## Values of minimum direct gap and density for crystals of four elements

This table covers 12 crystals of four elements. For each crystal it gives minimum direct gap and density, as calculated with PBE in VASP 6.6.1.

```
crystal       structure  minimum direct gap (eV)  density (g/cm³)
LiYHf2O6         P4/mmm                     3.36             6.81
Cs2LiLaI6         Fm-3m                     3.01             4.16
Nb4AgBiO12          P-1                     2.35             4.52
Mg6TeSe2S3       P4/mmm                     1.81             3.57
Sn2Pb4Bi2O13       Imm2                     1.23             8.55
Tl6SbPO6             Cm                     0.94             6.98
HfCd4SnO8          P2/m                     0.87             7.77
ZnCd2Se2S         I-4m2                     0.76             5.03
Cs2PdI2F4          C2/m                     0.70             4.07
CaMgSO             Pmmm                     0.60             2.46
Ba6GeTeN2         P-6m2                     0.39             5.15
TaNbAu2S6        Pmc2_1                     0.19             6.43
```

Sorting the table by the minimum direct gap does not bring the densities into any clear order. The minimum direct gap is largest for LiYHf2O6 (3.36 eV). It is smallest for TaNbAu2S6 (0.19 eV).